### Computed defect formation energy, outward shift of the neighbours and maximum shift of a host atom of sulfur vacancies

This table holds the defect formation energy, outward shift of the neighbours and maximum shift of a host atom that I calculated for 10 sulfur vacancies. The calculations were done with PBE+D3(BJ) in the unnamed plane-wave code.

\begin{tabular}{lrrrrr}
\hline
crystal & crystal structure & defect & defect formation energy (eV) & mean outward shift of neighbours (Å) & max. shift of a host atom (Å) \\
\hline
HfNbS4 & P-3m1 & S vacancy (next to 3 Nb), cell of 23 atoms & 2.70 & 0.3 & 0.4 \\
GeSeS & P-3m1 & S vacancy, cell of 53 atoms & 1.38 & 0.3 & 0.3 \\
Zr2TeS3 & P3m1 & S vacancy (site 1 of 3), cell of 23 atoms & 2.12 & 0.3 & 1.0 \\
TiNbS4 & P-6m2 & S vacancy (next to 3 Ti), cell of 23 atoms & 1.55 & 0.2 & 0.7 \\
SnS2 & P6\_3mc & S vacancy (site 1 of 2), cell of 23 atoms & 1.87 & 0.0 & 0.7 \\
Ta2WMoS8 & Cm & S vacancy (site 7 of 8), cell of 23 atoms & 3.32 & 0.0 & 0.1 \\
WMo3Se3S5 & Pm & S vacancy (site 3 of 5), cell of 23 atoms & 3.42 & 0.0 & 0.1 \\
NbWTeS3 & P3m1 & S vacancy (site 2 of 3), cell of 23 atoms & 3.83 & 0.0 & 0.0 \\
WSeS & P-6m2 & S vacancy (site 2 of 2), cell of 47 atoms & 3.75 & 0.0 & 0.0 \\
HfTaSeS3 & P3m1 & S vacancy (site 1 of 3), cell of 23 atoms & 3.91 & -0.1 & 0.1 \\
\hline
\end{tabular}

In most cases a higher defect formation energy goes along with a smaller maximum shift of a host atom. An exception is the S vacancy in Zr2TeS3: its defect formation energy (2.12 eV) is higher than that of the S vacancy in GeSeS (1.38 eV), yet its maximum shift of a host atom (1.0 Å) is larger than that of the S vacancy in GeSeS (0.3 Å).

For the 4 crystals that contain tungsten, the defect formation energy averages 3.58 eV. For all other crystals in the table it averages 2.25 eV. The highest defect formation energy in the table belongs to the S vacancy in HfTaSeS3 (3.91 eV), the lowest to the S vacancy in GeSeS (1.38 eV).

I treat the defects as neutral and give their energies for exchange of atoms with the pure elements.